Computed surface energy and mean nearest-neighbour distance for a set of films with (001) faces that contain molybdenum

The table contains 10 films with (001) faces that contain molybdenum. For each crystal it shows the surface energy and mean nearest-neighbour distance, calculated with PET-OMAD-S in UPET.

```
crystal       crystal structure    film  surface energy (J/m²)  mean nearest-neighbour distance (Å)
MoPbO4(001)              I4_1/a   9.2 Å                   0.29                                1.902
MoO2(001)              P4_2/mnm   6.7 Å                   1.61                                1.926
W2MoSi6(001)               C222  19.9 Å                   1.89                                2.516
MoSi2(001)               I4/mmm  15.7 Å                   2.38                                2.559
Pt2Mo(001)                 Immm   8.3 Å                   2.40                                2.677
AlMoB(001)                 Cmcm   6.2 Å                   2.83                                2.124
Ta6Mo(001)                 C2/m   7.2 Å                   2.95                                2.711
W2Mo5(001)                 C2/m  10.5 Å                   3.38                                2.600
W2Mo(001)                  Fmmm   6.7 Å                   3.52                                2.663
WMo2(001)                I4/mmm  14.1 Å                   3.57                                2.667
```

The surface energy is highest for WMo2(001), at 3.57 J/m², and lowest for MoPbO4(001), at 0.29 J/m². As a rule of thumb for this table, the larger the mean nearest-neighbour distance, the higher the surface energy. Not every pair of crystals follows it. Compare Pt2Mo(001) and W2Mo5(001). Pt2Mo(001) has the larger mean nearest-neighbour distance, 2.677 Å against 2.600 Å. Its surface energy, however, is lower: 2.40 J/m² against 3.38 J/m². The tendency also fails for MoSi2(001) and AlMoB(001). MoSi2(001) has the larger mean nearest-neighbour distance of the two (2.559 Å and 2.124 Å), yet the surface energy of MoSi2(001), 2.38 J/m², is lower than the 2.83 J/m² of AlMoB(001). The 4 crystals that contain tungsten have a mean surface energy of 3.09 J/m². The mean for the other crystals is 2.08 J/m².